The table holds calculated formation energy, density and volume per atom. It covers 11 crystals of space group I4/m. The method is PBE, and the program is Quantum ESPRESSO. Mean atomic masses were not calculated by the method. They are taken from the formula.

```
crystal,formation energy (eV/atom),density (g/cm³),mean atomic mass (u),volume per atom (Å³)
Li4NbO4,-2.165,3.1,20.5,10.9
YIn4N5,-0.111,7.7,61.8,13.4
TiRuPb2O6,-1.613,8.8,65.9,12.5
NbRuPb2O6,-1.570,9.0,70.4,13.0
Ba2SnPbO6,-1.869,7.4,69.7,15.6
Mo5As4,-0.273,8.4,86.6,17.1
Ti4O5,-2.709,4.9,30.2,10.2
Li4WO4,-1.941,4.8,30.6,10.5
Sr2NbRuO6,-2.428,6.0,46.5,12.8
Hf5CN4,-1.623,13.4,96.0,11.9
Ti5CN4,-1.594,5.3,30.7,9.7
```

A higher density tends to go with a higher mean atomic mass. YIn4N5 and Ba2SnPbO6 are one exception to this. The density of YIn4N5 is higher (7.7 g/cm³ against 7.4 g/cm³). Its mean atomic mass is lower (61.8 u against 69.7 u). Of the two, Ba2SnPbO6 has heavier atoms. It is still the less dense crystal. Its atoms take up more room, at 15.6 Å³ per atom against 13.4 Å³ for YIn4N5. Density is mean atomic mass divided by volume per atom, so this explains the difference. The mean density is 6.3 g/cm³ for the 7 crystals that contain oxygen. For the remaining crystals it is 8.7 g/cm³.

Not every crystal listed here is known to be synthesizable. Some are hypothetical.